**Band gap and formation energy in a set of crystals that contain gallium**

For 11 crystals that contain gallium we calculated the band gap and formation energy with PBEsol, using Quantum ESPRESSO 7.5, and the results are collected in the following table. Calculations of this kind do not show whether all of these crystals can actually be made, and some of them exist only on paper.

\begin{tabular}{lrr}
\hline
crystal & band gap (eV) & formation energy (eV/atom) \\
\hline
V3Ga2N (P4\_132) & 0.0 & -0.72 \\
ScZnGaC2 (P-4m2) & 0.0 & 0.55 \\
GaInAsN (I2\_12\_12\_1) & 0.0 & -0.14 \\
AlGaBiAs (P3m1) & 0.0 & -0.08 \\
Ba3NbGa3Si2O14 (P321) & 3.5 & -2.69 \\
GaInN2 (Pna2\_1) & 0.6 & -0.31 \\
Al2GaInN4 (P2/m) & 1.4 & -0.59 \\
GaIn5P6 (P-4m2) & 0.6 & -0.23 \\
AlGa2SbN4 (P-4m2) & 0.0 & -0.33 \\
YGaO3 (R-3c) & 4.1 & -2.76 \\
Al3Ga2In3N8 (Pm) & 1.1 & -0.67 \\
\hline
\end{tabular}

Of the crystals in the table, ScZnGaC2 has the highest formation energy, at 0.55 eV/atom, and YGaO3 has the lowest formation energy, at −2.76 eV/atom. Crystals with a higher formation energy mostly have a smaller band gap. The tendency does not hold everywhere. Compare GaInN2 and V3Ga2N: the formation energy is −0.31 eV/atom for GaInN2 and −0.72 eV/atom for V3Ga2N, while the band gap is 0.6 eV for GaInN2 and 0.0 eV for V3Ga2N, so the band gap of GaInN2 is larger. Likewise, GaIn5P6 has a higher formation energy than AlGa2SbN4 (−0.23 eV/atom and −0.33 eV/atom, respectively), while its band gap is larger (0.6 eV against 0.0 eV).